# Formation energy, density and lattice parameter a for a set of crystals of space group Pm-3n

The formation energy, density and lattice parameter a given here for 17 crystals of space group Pm-3n are calculated values (SevenNet-l3i5, SevenNet). The mean atomic mass in the table is determined by the composition alone and is not an output of the calculations.

```
crystal	formation energy (eV/atom)	mean atomic mass (u)	density (g/cm³)	a (Å)
V3Ga	-0.1729	55.6	6.740	4.786
VGe3	0.2067	67.2	6.763	5.092
VSi3	-0.1547	33.8	4.079	4.793
PtMo3	-0.1472	120.7	12.674	5.021
Ti3Pt	-0.6866	84.7	8.764	5.044
GaMo3	-0.2044	89.4	9.632	4.977
V3Pt	-0.4311	87.0	10.347	4.816
VGa3	0.0187	65.0	6.799	5.027
Cr3Pt	-0.1007	87.8	11.395	4.677
GaW3	0.0800	155.3	16.262	5.025
Ta3Sb	-0.1092	166.2	14.802	5.303
Nb3Sb	-0.2703	100.1	8.872	5.312
Nb3Ga	-0.1727	87.1	8.238	5.198
Ti3Sb	-0.4613	66.3	6.199	5.219
Cr3Ga	-0.1142	56.4	7.721	4.596
MgO	-2.5686	20.2	2.236	5.642
Nb3Al	-0.1967	76.4	7.169	5.212
```

The mean atomic mass tends to increase with the density: crystals whose density is higher mostly have a higher mean atomic mass. One deviation concerns Cr3Ga and VGe3: with 7.721 g/cm³ against 6.763 g/cm³, Cr3Ga has the higher density, yet its mean atomic mass, 56.4 u, is lower than the 67.2 u of VGe3. The volume per atom is 16.5 Å³ for VGe3 and 12.1 Å³ for Cr3Ga. This difference outweighs the higher mean atomic mass of VGe3, which is therefore the less dense of the two. Among the listed crystals, the density is highest for GaW3 (16.262 g/cm³) and lowest for MgO (2.236 g/cm³).